Listed below are 9 films with (110) faces that contain nitrogen with their electron affinity, ionisation energy and band gap, as obtained from PBE0@PBE calculations in GPAW. The calculations used structures previously relaxed with PBE.

| crystal | crystal structure | film | electron affinity (eV) | ionisation energy (eV) | band gap (eV) |
|---|---|---|---|---|---|
| BN(110) | zinc blende | 16.6 Å | 3.29 | 8.0 | 4.696 |
| LaNO4(110) | I4_1/amd | 10.0 Å | 1.80 | 7.9 | 6.063 |
| GaN(110) | zinc blende | 9.7 Å | 3.70 | 7.0 | 3.315 |
| LiSi2N3(110) | – | 9 Å, Li at the surface | 1.14 | 6.8 | 5.671 |
| GaInN2(110) | I-42d | 3.4 Å | 3.67 | 6.7 | 3.059 |
| Al3PN2(110) | Cmc2_1 | 10.1 Å | 2.78 | 6.6 | 3.802 |
| AlN(110) | zinc blende | 4.7 Å | 2.95 | 6.5 | 3.530 |
| InAlN2(110) | I-42d | 5.0 Å | 3.85 | 6.3 | 2.405 |
| LiAgSi4N6(110) | – | 9 Å, Ag at the surface | 2.08 | 6.1 | 4.005 |

The largest band gap in the table belongs to LaNO4(110) (6.063 eV), the smallest band gap to InAlN2(110) (2.405 eV). Crystals with a larger electron affinity tend to have a smaller band gap. Against the trend, BN(110), although its electron affinity (3.29 eV) is larger than that of Al3PN2(110) (2.78 eV), has a band gap of 4.696 eV, which is larger than the 3.802 eV of Al3PN2(110). For the 3 entries that contain aluminium, the mean band gap is 3.246 eV, compared with 4.468 eV for all other entries.